Calculated values of formation energy and mean nearest-neighbour distance for crystals of space group Pmm2

For 9 crystals of space group Pmm2, the formation energy and mean nearest-neighbour distance were calculated with MACE-MPA-0 using MACE, and the results are given in the table. Unlike the other quantities, the mean atomic mass was not calculated but derived from the formula.

| crystal | mean atomic mass (u) | formation energy (eV/atom) | mean nearest-neighbour distance (Å) |
|---|---|---|---|
| Ti2Al3Ni | 39.2 | -0.4239 | 2.70 |
| HfSi2Ge3Sn2O16 | 39.4 | -2.1900 | 1.87 |
| Na2TaNbO6 | 41.6 | -2.6830 | 2.06 |
| Ba2ScTaO6 | 59.7 | -3.2754 | 2.18 |
| Ba2LaCu2BiO7 | 66.3 | -2.0462 | 2.24 |
| MnNi6Pt | 75.3 | -0.0809 | 2.53 |
| Nb2Se5 | 83.0 | -0.3875 | 2.48 |
| HfTa3Se5O3 | 97.0 | -1.4640 | 2.21 |
| Co2AgIr | 104.5 | 0.3587 | 2.55 |

Crystals with a higher formation energy tend to have a larger mean nearest-neighbour distance as well. The tendency does not hold for HfSi2Ge3Sn2O16 and Ba2ScTaO6. With a formation energy of -2.1900 eV/atom, HfSi2Ge3Sn2O16 exceeds Ba2ScTaO6 (-3.2754 eV/atom), but its mean nearest-neighbour distance, 1.87 Å, is smaller than that of Ba2ScTaO6, 2.18 Å. Values of the mean nearest-neighbour distance range from 1.87 Å for HfSi2Ge3Sn2O16 to 2.70 Å for Ti2Al3Ni.